### Films that contain rubidium: maximum atomic spin moment, density of states near the Fermi level and surface energy

This table holds maximum atomic spin moment, density of states near the Fermi level and surface energy for 9 films that contain rubidium, all calculated in VASP 6.6.1 at the PBEsol level.

| crystal | crystal structure | film | max. spin moment of an atom (μB) | DOS within 0.2 eV of the Fermi level (states/eV per atom) | surface energy (J/m²) |
|---|---|---|---|---|---|
| Rb2OsBr6(111) | Fm-3m | 6.0 Å | 1.41 | 0.625 | 0.075 |
| RbZrFeAs2(100) | I-4m2 | 6.3 Å | 2.49 | 0.654 | 0.964 |
| RbFeS2(001) | C2/c | 7.2 Å | 2.19 | 0.557 | 0.566 |
| RbMnSb(100) | P4/nmm | 9.2 Å | 3.64 | 0.795 | 0.407 |
| RbCuBr3(010) | Pbcn | 12.2 Å | 0.39 | 0.376 | 0.092 |
| RbSmS2(11-20) | R-3m | 6.2 Å | 5.26 | 1.856 | 0.653 |
| RbFe2Bi2(101) | I4/mmm | 7.0 Å | 2.58 | 0.827 | 0.650 |
| RbFe2As2(101) | I4/mmm | 7.2 Å | 2.17 | 0.822 | 0.970 |
| RbSmTe2(11-20) | R-3m | 4.6 Å | 5.29 | 2.109 | 0.394 |

Of all entries, RbSmTe2(11-20) shows the largest maximum atomic spin moment (5.29 μB) and RbCuBr3(010) the smallest (0.39 μB). The table shows a tendency for density of states near the Fermi level to follow maximum atomic spin moment. Crystals with a larger maximum atomic spin moment mostly have a higher density of states near the Fermi level. The tendency does not hold for RbZrFeAs2(100) and RbFe2As2(101). Despite a larger maximum atomic spin moment (2.49 μB against 2.17 μB), RbZrFeAs2(100) has a lower density of states near the Fermi level, 0.654 states/eV per atom against 0.822 states/eV per atom.